**Change in volume per atom and maximum gap near the Fermi level: results for point defects in crystals that contain gallium**

For 9 point defects in crystals that contain gallium, change in volume per atom and maximum gap near the Fermi level were calculated with PBEsol using VASP. The results are listed below.

```
crystal,crystal structure,defect,change in volume (%),max. gap near the Fermi level (eV)
Al3GaP4,Pmn2_1,16.7% Sn,3.1,1.0
GaP,zinc blende,12.5% Ge,1.6,0.9
GaAlP2,P3m1,"In-doped, cell of 36 atoms",1.3,1.3
Al2GaInAs3P,Amm2,"Hg-doped, cell of 32 atoms",1.0,0.4
AlGa6InN8,P-42m,6.25% C,0.6,1.2
GaIn2P3,P3m1,8.33% Si,0.4,0.7
GaAlN2,P3m1,4.17% C,0.4,2.1
Ga6AsP5,P3m1,6.67% Si,0.4,1.0
Ga3InN4,P3m1,"Fe-doped, cell of 32 atoms",0.1,0.3
```

The data show no consistent pattern between maximum gap near the Fermi level and change in volume per atom.